I calculated the effective electron mass, formation energy and band gap of 13 crystals of space group Cc with PBE, using GPAW, and collected the results in the following table.

| crystal | electron mass (mₑ) | formation energy (eV/atom) | band gap (eV) |
|---|---|---|---|
| BiSbSe3 | 0.24 | -0.24 | 0.7 |
| GaSbSe3 | 0.58 | -0.38 | 1.1 |
| ScIn2N3 | 0.27 | -0.47 | 1.3 |
| LiPSe2 | 0.39 | -0.52 | 0.8 |
| Cd3TeSeS | 0.07 | -0.57 | 0.5 |
| AlGaSe3 | 0.19 | -0.71 | 1.3 |
| YInTe3 | 0.52 | -0.77 | 0.6 |
| Al2Se3 | 0.21 | -0.84 | 2.0 |
| AlGaS3 | 0.31 | -0.86 | 2.1 |
| ScAl2N3 | 0.89 | -1.41 | 2.9 |
| InP3O9 | 0.63 | -1.99 | 4.4 |
| AlInO3 | 0.39 | -2.15 | 2.3 |
| AlP3O9 | 0.54 | -2.25 | 5.7 |

I found that a higher formation energy usually went together with a smaller band gap. The trend was broken by ScIn2N3 and YInTe3: although the formation energy of ScIn2N3 (-0.47 eV/atom) was higher than that of YInTe3 (-0.77 eV/atom), its band gap (1.3 eV) was larger than that of YInTe3 (0.6 eV). GaSbSe3 and Cd3TeSeS likewise went against the tendency. In our results GaSbSe3 showed the higher formation energy (-0.38 eV/atom versus -0.57 eV/atom) together with a larger band gap (1.1 eV versus 0.5 eV).